# Calculated formation energy, volume per atom and minimum direct gap, crystals of two elements

The following table holds formation energy, volume per atom and minimum direct gap of 6 crystals of two elements, as computed with BEEF-vdW in VASP. We take the mean atomic mass from the formula, not from the calculations.

```
crystal         formation energy (eV/atom)  volume per atom (Å³)  minimum direct gap (eV)  mean atomic mass (u)
CdS (P4_2/mnm)                     -0.6573                  28.0                    1.268                  72.2
ZnS (P4_2/mnm)                     -0.8315                  21.6                    2.216                  48.7
Ta2O5 (Cmmm)                       -2.8666                  14.2                    2.869                  63.1
TiO2 (C2/m)                        -3.0962                  12.3                    2.877                  26.6
AlO (I4/mmm)                       -2.3835                  13.1                    3.516                  21.5
MgO (R3m)                          -2.7433                  12.3                    3.602                  20.2
```

The table shows the minimum direct gap mostly running against the volume per atom: larger volume per atom, smaller minimum direct gap. AlO and TiO2 do not fit the tendency. With the larger volume per atom (13.1 Å³ against 12.3 Å³), AlO still has the larger minimum direct gap (3.516 eV against 2.877 eV).